My calculations with PBEsol in CP2K gave the band gaps of the 12 crystals of space group C2/m that contain silicon shown in the table. The atomic positions and cell shapes come from a relaxation that I had done before with r2SCAN. The column with the mean atomic mass only depends on the formula, so it is not a calculated result.

```
crystal     band gap (eV)  mean atomic mass (u)
Zn2Si2GeO8            2.1                    30
Y2Si2O7               4.7                    31
Si3Ge2                0.4                    46
Mg2Si2GeO8            3.3                    23
CdSiO3                1.6                    38
TaW3Si8               0.0                    80
Co2NiRuSi8            0.0                    42
Si3SnO8               3.4                    28
WSiGe                 0.0                    95
SiGe3O8               2.2                    31
Al2Ga2SiO8            3.5                    27
HfTiMo2Si4            0.0                    66
```

The mean band gap is 3.0 eV among the 7 crystals that contain oxygen and 0.1 eV among those that do not. The mean atomic mass and the band gap mostly move in opposite directions: when the mean atomic mass is higher, the band gap is usually smaller. An example that breaks the pattern is Y2Si2O7 compared with Mg2Si2GeO8. Its mean atomic mass (31 u) is higher than that of Mg2Si2GeO8 (23 u), and still its band gap (4.7 eV) is larger than the 3.3 eV of Mg2Si2GeO8.